The following values of the minimum direct gap and mean nearest-neighbour distance refer to 9 single layers and were obtained from r2SCAN calculations performed with VASP 6.6.1.

| crystal | minimum direct gap (eV) | mean nearest-neighbour distance (Å) |
|---|---|---|
| CuI | 2.62 | 2.582 |
| Zr2BrN2Cl | 2.39 | 2.372 |
| In2IBr | 2.25 | 3.049 |
| Hf3TeSeS4 | 1.73 | 2.588 |
| Pt2SnTeSe3S2 | 1.60 | 2.493 |
| Sn2SeS | 1.42 | 2.608 |
| ZnSnO2 | 1.36 | 2.020 |
| GeSe2 | 0.73 | 2.558 |
| Sn3TeSe5 | 0.41 | 2.737 |

At the upper end of the mean nearest-neighbour distance values stands In2IBr, with 3.049 Å. At the lower end stands ZnSnO2, with 2.020 Å. The values of the mean nearest-neighbour distance and of the minimum direct gap appear largely unrelated in the present selection. Although the mean nearest-neighbour distance of Hf3TeSeS4 (2.588 Å) is close to that of GeSe2 (2.558 Å), their minimum direct gap values, 1.73 eV and 0.73 eV, are distinctly different.